The surface energy, band gap and mean nearest-neighbour distance of films that contain cadmium, as calculated

Here are 13 films that contain cadmium with their surface energy, band gap and mean nearest-neighbour distance, calculated with PBEsol using Quantum ESPRESSO 7.5.

| crystal | crystal structure | film | surface energy (J/m²) | band gap (eV) | mean nearest-neighbour distance (Å) |
|---|---|---|---|---|---|
| MgCd4Se5(100) | I-4m2 | 4.3 Å | 0.317 | 1.99 | 2.5476 |
| ZnCd3Se4(11-20) | P3m1 | 6.3 Å | 0.313 | 1.83 | 2.5182 |
| MgZnCdTe3(10-10) | P6_3mc | 7.7 Å | 0.261 | 1.65 | 2.6773 |
| HgCdTe2(100) | Pmn2_1 | 9.2 Å | 0.182 | 1.18 | 2.7694 |
| Cd2AsBr(11-20) | P3m1 | 4.2 Å | 0.270 | 1.11 | 2.6439 |
| CdTe(10-10) | wurtzite | 15.9 Å | 0.243 | 1.10 | 2.7820 |
| CdSe(110) | zinc blende | 17.2 Å | 0.339 | 0.95 | 2.6072 |
| CdSiN2(11-20) | R3m | 6.3 Å | 0.600 | 0.74 | 1.8081 |
| Cd2NF(11-20) | R-3m | 5.2 Å | 1.062 | 0.00 | 2.2458 |
| CdO(001) | rock salt | 11.8 Å | 0.679 | 0.00 | 2.3449 |
| CdCoAs(100) | P4/nmm | 10.0 Å | 0.840 | 0.00 | 2.4268 |
| LiCd(10-10) | R-3m | 6.1 Å | 0.704 | 0.00 | 2.9023 |
| Cd3Os4Si3(100) | C2/m | 21.0 Å | 1.421 | 0.00 | 2.5116 |

Averaged over the 3 crystals that contain selenium, the band gap comes to 1.59 eV. For the rest it is 0.58 eV. Broadly speaking, a crystal with a larger band gap has a lower surface energy, but the pattern is not strict.

MgCd4Se5(100) doesn't follow this. Its band gap is larger than that of CdTe(10-10) (1.99 eV against 1.10 eV), yet its surface energy, 0.317 J/m², is higher than the 0.243 J/m² of CdTe(10-10). ZnCd3Se4(11-20) and HgCdTe2(100) are another exception: ZnCd3Se4(11-20) has the larger band gap (1.83 eV against 1.18 eV), yet its surface energy is higher than that of HgCdTe2(100) (0.313 J/m² against 0.182 J/m²).